Crystals that contain lithium: density and volume per atom

Using MACE and MACE-MPA-0+D3(BJ), the density and volume per atom were calculated for 8 crystals that contain lithium, as listed in the table below.

```
crystal      structure  density (g/cm³)  volume per atom (Å³)
LiInO2        I4_1/amd            5.848                 10.92
SrLi2TaNbO7       I4mm            5.595                 12.05
LiNbS2        P6_3/mmc            4.438                 15.34
Ca4LiGaAs4          Cm            3.837                 23.22
NaLiY2S4            Cm            3.388                 20.59
NaLiY2S4           P-1            3.381                 20.63
LiMgN             Pnma            2.468                 10.15
LiH3CO3         Pna2_1            1.459                  9.96
```

No clear link between the volume per atom and the density shows up in these results. Mean atomic mass divided by volume per atom gives the density. In practice the mass is in u and the volume in Å³, and the ratio is multiplied by 1.6605 to express the density in g/cm³.